**Films that contain zirconium compared by ionisation energy, electron affinity and band gap**

For 6 films that contain zirconium, ionisation energy, electron affinity and band gap were calculated with PBEsol in CP2K 2026.2 and are tabulated below. Structures were relaxed beforehand with PBE.

| crystal | crystal structure | film | ionisation energy (eV) | electron affinity (eV) | band gap (eV) |
|---|---|---|---|---|---|
| ZrO2(100) | Pca2_1 | 10.6 Å | 7.216 | 3.551 | 3.67 |
| Zr3HfO8(010) | Immm | 10.4 Å | 7.070 | 4.488 | 2.58 |
| ZrTiN2O(010) | Cc | 10.8 Å | 5.856 | 4.342 | 1.51 |
| ZrHfO4(001) | P2_1/c | 5.4 Å | 6.867 | 3.350 | 3.52 |
| BaSrZrHfO6(100) | I-4 | 8.8 Å | 5.767 | 2.222 | 3.55 |
| Ce2ZrO6(10-10) | P-3m1 | 13.2 Å | 5.499 | 3.627 | 1.87 |

ZrO2(100) has the largest band gap (3.67 eV), ZrTiN2O(010) the smallest (1.51 eV). Crystals with a larger electron affinity mostly have a smaller band gap.

The trend does not hold for ZrO2(100) and ZrHfO4(001): with a larger electron affinity (3.551 eV against 3.350 eV), ZrO2(100) has a larger band gap (3.67 eV against 3.52 eV). Averaged over the 3 crystals that contain hafnium, the band gap is 3.22 eV. The remaining crystals average 2.35 eV.